# Crystals that contain potassium: volume per atom, effective hole mass, band gap and effective electron mass

For 7 crystals that contain potassium, volume per atom, effective hole mass, band gap and effective electron mass were computed with PBE, using CP2K, and are collected below.

```
crystal    structure  volume per atom (Å³)  hole mass (mₑ)  band gap (eV)  electron mass (mₑ)
K6NbVSe8          R3                 33.34             1.2            1.3                1.32
K6TaNbSe8         R3                 34.01             1.2            1.8                1.15
KYC4            C2/m                 18.30             2.4            2.2                0.75
K6NbPSe8          R3                 33.17             1.3            1.7                0.52
K2SnPbCl6     P4/mmm                 36.43             0.1            1.4                0.24
KInS2           R-3m                 24.74             0.7            1.8                0.21
K4AgAuBi2       C2/m                 37.32             1.1            0.9                0.20
```

At the top of the range sits K4AgAuBi2, with a volume per atom of 37.32 Å³. KYC4 is at the bottom with 18.30 Å³. As a rule, though with exceptions, the volume per atom is smaller in crystals whose band gap is larger. Compared with K6NbPSe8, K6TaNbSe8 has a larger band gap, 1.8 eV against 1.7 eV, and nevertheless a larger volume per atom, 34.01 Å³ against 33.17 Å³.